Using PBEsol in the unnamed code, we computed the density, lattice parameter c and volume per atom of 10 crystals of space group C2. The table summarizes what came out.

| crystal | density (g/cm³) | c (Å) | volume per atom (Å³) |
|---|---|---|---|
| Zn2Sn2Sb3P | 5.56 | 6.10 | 28.559 |
| Zn2Si2Sb3As | 5.10 | 5.91 | 25.510 |
| KInP2S7 | 2.68 | 6.33 | 24.814 |
| Zn2Sn2SbP3 | 5.00 | 5.79 | 24.201 |
| Cs2BiSbO4 | 5.80 | 5.79 | 23.625 |
| Zn2Si2SbAs3 | 4.89 | 5.71 | 22.640 |
| K2BiSbO4 | 5.28 | 5.80 | 18.604 |
| Na2BiSbO4 | 6.03 | 5.74 | 15.169 |
| Si2SnO6 | 3.54 | 5.68 | 14.120 |
| ZrTiN2 | 6.53 | 5.37 | 10.625 |

Of the crystals listed, KInP2S7 has the largest lattice parameter c (6.33 Å) and ZrTiN2 has the smallest lattice parameter c (5.37 Å). Sorting by lattice parameter c and by volume per atom gives broadly similar orders, since crystals with a larger lattice parameter c tend to have a larger volume per atom. K2BiSbO4 and Zn2Sn2SbP3 go against this tendency. The lattice parameter c of K2BiSbO4 (5.80 Å) is larger than that of Zn2Sn2SbP3 (5.79 Å), yet its volume per atom (18.604 Å³) is smaller than the volume per atom of Zn2Sn2SbP3 (24.201 Å³).